### Calculated change in volume per atom, substitution energy and distance to the site's neighbours of point defects in crystals that contain osmium

We calculated the change in volume per atom, substitution energy and distance to the site's neighbours of 7 point defects in crystals that contain osmium with PET-OMat-S, using UPET, and list them in the following table.

| crystal | crystal structure | defect | change in volume (%) | substitution energy (eV) | mean distance to neighbours (Å) |
|---|---|---|---|---|---|
| OsB2 | Pmmn | Mn-doped, cell of 24 atoms | -2.23 | -0.612 | 2.149 |
| RbOs2O6 | Fd-3m | Bi-doped, cell of 36 atoms | 3.39 | 0.705 | 2.260 |
| Ti2MnOs | Heusler | Co-doped, cell of 32 atoms | -0.23 | -0.532 | 2.653 |
| TiOs | CsCl type | Au-doped, cell of 32 atoms | 0.88 | 1.411 | 2.735 |
| HfOs | R-3m | Nb-doped, +2% biaxial strain in the (111) plane, cell of 32 atoms | -0.21 | 1.216 | 2.816 |
| Ba2NaOsO6 | Fm-3m | Rb-doped, cell of 40 atoms | 0.53 | 2.873 | 3.047 |
| ZrOs2 | P6_3/mmc | Hf-doped, cell of 36 atoms | -0.10 | -0.020 | 3.098 |

Of all entries, Rb-doped Ba2NaOsO6 has the highest substitution energy, at 2.873 eV, and Mn-doped OsB2 the lowest substitution energy, at -0.612 eV. Across the table, a larger change in volume per atom and a higher substitution energy generally occur together. The trend does not hold for Bi-doped RbOs2O6 and Rb-doped Ba2NaOsO6, among others: Bi-doped RbOs2O6 has the larger change in volume per atom of the two (3.39 % against 0.53 %) but a lower substitution energy (0.705 eV against 2.873 eV).

The energies listed are for neutral defects. Atoms removed or added are exchanged with the pure elements.